Calculated distance to the site's neighbours and maximum gap near the Fermi level of lead-doped crystals

The table below lists the distance to the site's neighbours and maximum gap near the Fermi level of 15 lead-doped crystals, as calculated with PBEsol in Quantum ESPRESSO 7.5.

| crystal | crystal structure | defect | mean distance to neighbours (Å) | max. gap near the Fermi level (eV) |
|---|---|---|---|---|
| ScN | P6_3/mmc | Pb-doped, cell of 32 atoms | 2.32 | 0.229 |
| Al4SbP3 | Cm | Pb-doped, cell of 32 atoms | 2.72 | 0.410 |
| CuAuO | Cmme | Pb-doped, cell of 24 atoms | 2.37 | 0.465 |
| Y3Sc3InN7 | R3m | Pb-doped, cell of 42 atoms | 2.45 | 0.556 |
| Li3N | P6/mmm | Pb-doped, cell of 32 atoms | 2.50 | 0.653 |
| Sc3InN4 | P2/c | Pb-doped, cell of 32 atoms | 2.39 | 0.708 |
| TiCoSb | half-Heusler | Pb-doped, cell of 24 atoms | 2.58 | 0.960 |
| GaN | wurtzite | Pb-doped, cell of 36 atoms | 2.24 | 1.049 |
| Al2AsP | R3m | Pb-doped, +0.5% biaxial strain in the (0001) plane, cell of 28 atoms | 2.71 | 1.112 |
| Y2AlGaN4 | P2/m | Pb-doped, cell of 32 atoms | 2.32 | 1.139 |
| Al2B3N5 | R3m | Pb-doped, cell of 40 atoms | 2.13 | 1.151 |
| LiH | rock salt | Pb-doped, cell of 54 atoms | 2.30 | 1.557 |
| TiInF4 | P-43m | Pb-doped, cell of 24 atoms | 3.45 | 2.238 |
| Na2PtH6 | Fm-3m | Pb-doped, cell of 36 atoms | 2.66 | 2.275 |
| Ba2SiO4 | Pnma | Pb-doped, cell of 28 atoms | 2.38 | 3.956 |

The extremes of the distance to the site's neighbours in this set are Pb-doped TiInF4, at 3.45 Å, and Pb-doped Al2B3N5, at 2.13 Å, the former being the largest and the latter the smallest. The values of the distance to the site's neighbours and the maximum gap near the Fermi level vary independently of each other in this table, as far as can be seen. A mean distance to the site's neighbours of 2.76 Å is found for the 3 entries that contain indium, against 2.44 Å for the rest of the table.